Listed below are 9 crystals of space group P3m1 with their mean nearest-neighbour distances, calculated in UPET at the PET-OMat-S level. The column of mean atomic mass is derived from the formula alone.

```
crystal       mean atomic mass (u)  mean nearest-neighbour distance (Å)
Cd2TeS                          96                                2.648
NiAuPdGe                       109                                2.559
Zn2Be2Te2SeS                    64                                2.395
HfNbCN                          74                                2.251
TiTaCN                          64                                2.217
HfWC2                           97                                2.101
AlGa3P2N2                       41                                2.071
ScAlBN3                         21                                1.767
Al2B2SbN3                       30                                1.749
```

The mean nearest-neighbour distance ranges from 1.749 Å for Al2B2SbN3 to 2.648 Å for Cd2TeS. In most cases, a larger mean nearest-neighbour distance goes with a higher mean atomic mass. Compared with HfWC2, Zn2Be2Te2SeS has a larger mean nearest-neighbour distance (2.395 Å against 2.101 Å) but a mean atomic mass that is lower (64 u against 97 u). This pair runs against the tendency. For HfWC2 and AlGa3P2N2, the mean nearest-neighbour distance nearly coincides (2.101 Å, 2.071 Å), while the mean atomic mass separates them (97 u, 41 u).